Results for crystals that contain zinc: density of states near the Fermi level and volume per atom

Calculations with PBEsol, carried out in VASP, gave the density of states near the Fermi level and volume per atom of 11 crystals that contain zinc shown in the table.

| crystal | DOS within 0.2 eV of the Fermi level (states/eV per atom) | volume per atom (Å³) |
|---|---|---|
| Zn2Fe3Co3C2 (P4mm) | 0.735 | 10.2 |
| Nd2VZnO6 (P4/mmm) | 1.713 | 11.4 |
| Zn3GaNi3Pb (Amm2) | 0.487 | 13.9 |
| ZnSiP2 (P4/mmm) | 0.392 | 14.5 |
| Ti3Zn (Pmm2) | 1.035 | 15.8 |
| Ta3Nb3Zn4 (Amm2) | 0.893 | 16.2 |
| Zn3Pt3Ge2 (R3m) | 0.392 | 16.2 |
| ZnAl6Hg (P4/mmm) | 0.370 | 16.8 |
| Zn3Ag3Sn2 (Pm) | 0.292 | 18.4 |
| Na2ZnGe (F-43m) | 0.075 | 19.0 |
| MgZnAgPb (F-43m) | 0.470 | 20.6 |

Of the crystals in the table, Nd2VZnO6 had the highest density of states near the Fermi level (1.713 states/eV per atom) and Na2ZnGe the lowest density of states near the Fermi level (0.075 states/eV per atom). When the crystals were compared pairwise, the one with the larger volume per atom usually had the lower density of states near the Fermi level.

For MgZnAgPb and ZnAl6Hg, the relation was reversed: MgZnAgPb had the larger volume per atom (20.6 Å³, compared with 16.8 Å³), yet its density of states near the Fermi level (0.470 states/eV per atom) was higher than that of ZnAl6Hg (0.370 states/eV per atom). Ta3Nb3Zn4 and ZnSiP2 also ran counter to the tendency, in that Ta3Nb3Zn4 had a larger volume per atom than ZnSiP2 (16.2 Å³ and 14.5 Å³, respectively) but a density of states near the Fermi level that was higher (0.893 states/eV per atom compared with 0.392 states/eV per atom). Whether all of these crystals can actually be made was not addressed by the calculations, and some of them exist only on paper.